The 18 crystals that contain selenium in the table below are compared by their effective hole mass and effective electron mass, which were computed with VASP 6.6.1 at the r2SCAN+D4 level. The geometries were not relaxed as part of these calculations, but had been relaxed beforehand with r2SCAN+D3(BJ). The column for mean atomic mass follows from the formula alone and is therefore not a calculated result.

```
crystal             hole mass (mₑ)  electron mass (mₑ)  mean atomic mass (u)
BiSbTeSe2 (R3m)               0.31               0.129                123.26
Ga4Te2SeS (Cm)                0.35               0.224                 80.64
Al4Se3S (P3m1)                0.55               0.493                 47.11
In4TeSeS2 (Cm)                0.31               0.161                 91.25
Ga3InTe2SeS (Cm)              0.37               0.173                 86.28
Ga5In3Se6S2 (P3m1)            0.35               0.151                 76.94
In4TeSeS2 (Pm)                0.30               0.160                 91.25
In4SeS3 (P1)                  0.38               0.304                 79.30
La2SeCl2F2 (R-3m)             1.00               0.898                 66.53
Sb2TeSeS (R3m)                0.60               0.138                 96.43
BiSeBr (Pnma)                 0.88               0.332                122.62
GaInSeS (Cm)                  0.34               0.270                 73.89
GaIn3Se3S (Cm)                0.30               0.154                 85.39
Ga3In3Te2Se4 (Cm)             0.27               0.137                 93.73
BiSb3Te5Se (Cm)               0.11               0.139                129.12
In6Se5S (Cm)                  0.24               0.125                 92.99
Ga2In2Te2SeS (Cm)             0.26               0.137                 91.91
GaIn3Te2SeS (Cm)              0.24               0.135                 97.55
```

The effective electron mass and the effective hole mass appear to be linked, since a larger effective electron mass generally comes with a larger effective hole mass in this set. Not all crystals fit this pattern, as the case of GaInSeS and Sb2TeSeS shows: the effective electron mass of GaInSeS is larger (0.270 mₑ against 0.138 mₑ), while its effective hole mass is smaller (0.34 mₑ against 0.60 mₑ). Among the 10 crystals that contain tellurium, the effective electron mass averages 0.153 mₑ, whereas the other crystals average 0.341 mₑ.